**Table of effective electron mass and band gap for crystals that contain oxygen**

This table holds the effective electron mass and band gap of 9 crystals that contain oxygen. The numbers come from PBE calculations run in SIESTA. The structures used here come from an earlier relaxation with LDA, which is another method. Note the difference: the mean atomic mass is not computed. It is fixed by the formula.

| crystal | electron mass (mₑ) | mean atomic mass (u) | band gap (eV) |
|---|---|---|---|
| LiLaSn2O6 (Pmm2) | 0.221 | 47.93 | 1.57 |
| NaLaSn2O6 (Pmm2) | 0.222 | 49.53 | 1.71 |
| MgZnO2 (P3m1) | 0.273 | 30.42 | 1.82 |
| Ta2O5 (Pmm2) | 0.568 | 63.13 | 1.98 |
| In2Si3O9 (P6_3/mcm) | 0.378 | 32.71 | 2.36 |
| WAs2O7 (P2_1/c) | 1.090 | 44.57 | 2.66 |
| W2Pb3O9 (R-3c) | 1.682 | 80.95 | 2.75 |
| YScTa2O8 (P2) | 2.496 | 51.98 | 4.10 |
| Lu2Si3O9 (P6_3/mcm) | 0.513 | 41.30 | 4.62 |

Lu2Si3O9 has the largest band gap in the table, with 4.62 eV. LiLaSn2O6 has the smallest band gap, with 1.57 eV. Compare the band gap and effective electron mass columns. Mostly, where the band gap is larger, the effective electron mass is larger too. Not all crystals follow it. Lu2Si3O9 has a larger band gap than WAs2O7, 4.62 eV versus 2.66 eV. Its effective electron mass, however, is smaller: 0.513 mₑ versus 1.090 mₑ.